**Table of work function and density of states near the Fermi level for films with (110) faces that contain nickel**

The table lists the work function and density of states near the Fermi level of 13 films with (110) faces that contain nickel, calculated with PBE in GPAW.

| crystal | crystal structure | film | work function (eV) | DOS within 0.2 eV of the Fermi level (states/eV per atom) |
|---|---|---|---|---|
| Ni2SiGe(110) | Pmm2 | 11.4 Å | 4.7 | 0.257 |
| Ni2RuSi6(110) | Immm | 9.5 Å | 5.0 | 0.363 |
| Al2NiRh(110) | P4/mmm | 8.4 Å | 4.8 | 0.471 |
| AlNi(110) | – | 12 Å, Al at the surface | 4.8 | 0.495 |
| Al2Ni3Cu(110) | – | 12 Å, Cu at the surface | 4.8 | 0.550 |
| Fe2NiN3(110) | – | 9 Å, Ni at the surface | 4.9 | 0.704 |
| Fe2NiPt(110) | Pmmm | 4.3 Å | 4.8 | 1.115 |
| TiNiWMo(110) | F-43m | 4.4 Å | 4.3 | 1.125 |
| AlCoNi(110) | half-Heusler | 3.9 Å | 4.5 | 1.259 |
| FeNiPt2(110) | P4/mmm | 5.8 Å | 5.1 | 1.355 |
| CoNiSi(110) | half-Heusler | 9.5 Å | 4.7 | 1.391 |
| NiCu(110) | CsCl type | 4.0 Å | 4.9 | 1.512 |
| Ni2Ru5(110) | – | 9 Å, Ni at the surface | 4.6 | 1.637 |

At 1.637 states/eV per atom, the density of states near the Fermi level of Ni2Ru5(110) is the highest in the set. Ni2SiGe(110) has the lowest, 0.257 states/eV per atom. These results do not tie the work function to the density of states near the Fermi level in any consistent way.